**Results for crystals that contain titanium: formation energy and minimum direct gap**

The table lists the formation energy and minimum direct gap of 14 crystals that contain titanium. All values were calculated with PW91 in SIESTA 5.4.2.

```
crystal     structure  formation energy (eV/atom)  minimum direct gap (eV)
TiGe2O6          C222                     -1.9426                     3.67
Li2TiWO6           R3                     -2.5642                     3.57
LiYTi2O6       Pmn2_1                     -3.1863                     2.95
BaTiO3            R3m                     -3.3134                     2.93
TiC2O6           C222                     -1.5218                     2.77
Sr2TiSnO6        Pmm2                     -2.7686                     2.59
Ca2TiSiO6       Fm-3m                     -3.1347                     2.44
ZrTi2Pb3O9       Pmm2                     -2.4863                     2.43
HfTiPb2O6        Amm2                     -2.6043                     2.35
Sr2TiSnO6      P4/mmm                     -2.7654                     2.31
Ti2N2O         Cmc2_1                     -2.0539                     2.12
SrTi2PbO6      P4/mmm                     -2.8934                     1.98
YTi2AgO6       Pmn2_1                     -2.8211                     1.57
BaTiAl2O6      P4/mmm                     -2.6618                     0.83
```

In this table, the formation energy and the minimum direct gap show no clear relation. Li2TiWO6 and HfTiPb2O6 have nearly the same formation energy, -2.5642 eV/atom and -2.6043 eV/atom. Their minimum direct gap differs clearly, 3.57 eV against 2.35 eV. Of all crystals in the table, TiC2O6 has the highest formation energy, at -1.5218 eV/atom. The lowest formation energy belongs to BaTiO3, at -3.3134 eV/atom.